Comparison of surface energy and mean nearest-neighbour distance across films with (100) faces that contain phosphorus

The table below lists the surface energy and mean nearest-neighbour distance of 11 films with (100) faces that contain phosphorus, as calculated with PET-OMat-S in UPET.

```
crystal	crystal structure	film	surface energy (J/m²)	mean nearest-neighbour distance (Å)
Al5As3P2(100)	I-4m2	5.9 Å	0.809	2.40
MnPBr(100)	Pca2_1	5.8 Å	0.151	2.33
In5As4P(100)	I-4	9.6 Å	0.660	2.64
LiFeP(100)	P4/nmm	7.4 Å	1.517	2.30
TaAsP(100)	C2/m	8.0 Å	1.203	2.52
LiNiP(100)	P4/nmm	7.5 Å	0.894	2.31
GaRu2P(100)	P2_1	9.4 Å	1.844	2.35
TaNbAsP(100)	Imm2	8.4 Å	2.346	2.50
LiMnPO4(100)	I-4	9.7 Å	0.601	1.67
AlGa2P3(100)	Imm2	5.8 Å	0.842	2.36
Al2Ga2P3Cl3(100)	C2	15.4 Å	0.390	2.37
```

Of the crystals listed, In5As4P(100) has the largest mean nearest-neighbour distance (2.64 Å), while LiMnPO4(100) has the smallest mean nearest-neighbour distance (1.67 Å). The surface energy and the mean nearest-neighbour distance appear to vary independently of each other in this set.